**The volume per atom, formation energy and maximum atomic spin moment of crystals that contain oxygen, calculated**

For 11 crystals that contain oxygen, the table shows volume per atom, formation energy and maximum atomic spin moment. These are results of PBE+U calculations run in VASP. The mean atomic mass comes from the formula, not from the calculations.

| crystal | structure | volume per atom (Å³) | formation energy (eV/atom) | mean atomic mass (u) | max. spin moment of an atom (μB) |
|---|---|---|---|---|---|
| Na6Co2O5 | P4_2/mnm | 15.20 | -1.460 | 25.8 | 2.5 |
| Sr4Fe6SbO12 | Fmm2 | 20.83 | -2.001 | 43.4 | 4.2 |
| Na3Li2VO4 | Pmn2_1 | 12.45 | -1.922 | 19.8 | 1.8 |
| TaMnGaO5 | C2/c | 12.64 | -2.639 | 48.2 | 4.7 |
| Ta2MnFe2O8 | C2/c | 12.11 | -2.615 | 50.5 | 4.6 |
| Mg2NiAs2O8 | P2_1/c | 13.65 | -2.154 | 29.6 | 1.8 |
| Fe2Bi3O7 | Cc | 14.36 | -1.557 | 70.9 | 4.3 |
| Li2Ni2BiO6 | C222_1 | 11.35 | -1.507 | 39.7 | 1.8 |
| Gd3YFe4O12 | Pm | 11.78 | -2.846 | 48.8 | 6.8 |
| Ba2Co2O5 | Ima2 | 15.26 | -2.112 | 52.5 | 2.6 |
| Mg2Ta2MnO8 | C2/c | 11.79 | -3.114 | 45.6 | 4.6 |

On the whole, the maximum atomic spin moment is smaller where the formation energy is higher. Not every pair follows the tendency. Fe2Bi3O7 has a higher formation energy than Mg2NiAs2O8 (-1.557 eV/atom and -2.154 eV/atom), but its maximum atomic spin moment is larger (4.3 μB and 1.8 μB). Among the crystals, the 3 that contain tantalum average -2.789 eV/atom in formation energy. The others average -1.945 eV/atom. Na6Co2O5 has the highest formation energy in the table, at -1.460 eV/atom, and Mg2Ta2MnO8 the lowest, at -3.114 eV/atom.